# Crystals of space group P6_3mc, calculated density and lattice parameter a

For 6 crystals of space group P6_3mc, the density and lattice parameter a were computed at the RPBE level in VASP 6.6.1 and are listed here. Unlike the other columns, the mean atomic mass followed directly from the formula.

\begin{tabular}{lrrr}
\hline
crystal & density (g/cm³) & a (Å) & mean atomic mass (u) \\
\hline
TaGaC2 & 8.2 & 3.4840 & 69 \\
SnC & 6.4 & 3.6246 & 65 \\
VGaC2 & 4.8 & 3.3433 & 36 \\
CdS & 4.4 & 4.2534 & 72 \\
TiC & 4.1 & 3.5926 & 30 \\
SiC & 3.1 & 3.1073 & 20 \\
\hline
\end{tabular}

In most cases, the crystals with the larger lattice parameter a also showed the higher mean atomic mass. Comparing SnC with TaGaC2 gave an exception. SnC had a larger lattice parameter a, 3.6246 Å against 3.4840 Å, and still a mean atomic mass that was lower, 65 u against 69 u.